Crystals of space group R3: band gap and net spin moment per atom

The 10 crystals of space group R3 in this table are compared by band gap and net spin moment per atom. The calculations used r2SCAN and were run in the unnamed plane-wave code.

| crystal | band gap (eV) | net moment per atom (μB) |
|---|---|---|
| TiCr3S6 | 0.00 | 0.4 |
| TiCr3O6 | 0.00 | 0.4 |
| Ti2CoNiO6 | 1.41 | 0.5 |
| Fe4SiGe3 | 0.00 | 0.8 |
| Sc2FeCoO6 | 0.70 | 0.9 |
| Co3TeO6 | 0.74 | 0.9 |
| AlFe2BiO6 | 1.04 | 1.0 |
| GaFe2BiO6 | 1.01 | 1.0 |
| Mn4Si3Ge | 0.00 | 1.0 |
| Mn4SiGe3 | 0.00 | 1.1 |

Of the crystals in the table, 6 contain oxygen. Their mean band gap is 0.82 eV, against 0.00 eV for the remaining crystals. Sorted by band gap, the crystals show no systematic order in net spin moment per atom.